Calculated minimum direct gaps for crystals of three elements

We calculated minimum direct gaps for 18 crystals of three elements. The runs used LDA in GPAW 26.7.0. Results are in the table. All geometries come from a prior relaxation with r2SCAN. Mean atomic mass is included for reference. It is derived from the formula alone.

| crystal | mean atomic mass (u) | minimum direct gap (eV) |
|---|---|---|
| Ag3AsSe3 (R3c) | 91 | 1.13 |
| Sc2Hf2O7 (Fd-3m) | 51 | 2.25 |
| PNO (Cc) | 20 | 5.52 |
| ZrIrAs (half-Heusler) | 119 | 0.29 |
| LiNbO3 (R-3c) | 30 | 2.60 |
| Ag2IBr (P4/mmm) | 106 | 2.13 |
| Al2SiO5 (P-1) | 20 | 5.83 |
| ScAl5N6 (P-4m2) | 22 | 2.65 |
| ScGaO3 (R3m) | 33 | 1.97 |
| SrHfO3 (Cmcm) | 63 | 3.89 |
| Ge2SnN4 (P2_1/m) | 46 | 1.17 |
| Rb2PtCl6 (Fm-3m) | 64 | 1.68 |
| ZnBeS2 (Pmc2_1) | 35 | 3.12 |
| AlGa2N3 (Cmc2_1) | 35 | 2.81 |
| IrHS2 (R3m) | 64 | 1.37 |
| CsMgI3 (P6_3/mmc) | 108 | 3.06 |
| ZnCdTe2 (P3m1) | 108 | 0.49 |
| MgCd5S6 (P31m) | 65 | 1.21 |

Crystals with a larger minimum direct gap mostly have a lower mean atomic mass. Compare CsMgI3 and Ge2SnN4. Minimum direct gap: 3.06 eV and 1.17 eV. Mean atomic mass: 108 u and 46 u. So CsMgI3 has the larger minimum direct gap but the higher mean atomic mass.

ZnBeS2 (3.12 eV) and CsMgI3 (3.06 eV) are close in minimum direct gap. Their mean atomic mass values, 35 u and 108 u, are well apart. The minimum direct gap ranges from 0.29 eV for ZrIrAs to 5.83 eV for Al2SiO5.